Calculated with PBEsol in VASP, the volume per atom, formation energy and density of 16 crystals of space group P-3m1 are collected in the table below. The column of mean atomic mass needs no calculation, since it follows from the formula.

```
crystal     volume per atom (Å³)  formation energy (eV/atom)  density (g/cm³)  mean atomic mass (u)
ZrTiN2                    10.927                      -1.608            6.348                  41.8
Ge2SnTeSe2                24.467                      -0.250            6.216                  91.6
Zn3TeSe2                  19.754                      -0.320            6.748                  80.3
Ta3CN2                    10.924                      -0.838           14.768                  97.1
Li2TaO2                    8.963                      -1.706            8.405                  45.4
HfTa2SiC2                 13.262                      -0.644           12.364                  98.7
Ba3RuSn2O9                13.693                      -2.122            7.231                  59.6
TiAl3Ni2                  13.299                      -0.519            5.123                  41.0
ZrTi2WN4                  10.285                      -1.305            8.614                  53.4
BaNa2S2                   26.354                      -1.497            3.118                  49.5
Au3Pd4Sn2                 19.720                       0.008           11.733                 139.3
CrFeP2                    11.778                      -0.554            5.985                  42.4
Nb2CN                     10.673                      -0.985            8.239                  53.0
YIn5N6                    12.855                      -0.202            8.042                  62.3
Ga3InCu4O8                11.604                      -1.315            6.316                  44.1
AlGa2Bi3                  24.852                       0.134            8.835                 132.2
```

- In general, a higher mean atomic mass goes with a higher density in this table.
- An exception is Ge2SnTeSe2 against Li2TaO2: Ge2SnTeSe2 has the higher mean atomic mass of the two (91.6 u against 45.4 u), yet its density of 6.216 g/cm³ is lower than that of Li2TaO2 (8.405 g/cm³).
- More room per atom explains the result. With a volume per atom of 24.467 Å³ against 8.963 Å³ for Li2TaO2, Ge2SnTeSe2 is less dense even though its atoms are heavier.
- The density ranges from 3.118 g/cm³ for BaNa2S2 to 14.768 g/cm³ for Ta3CN2.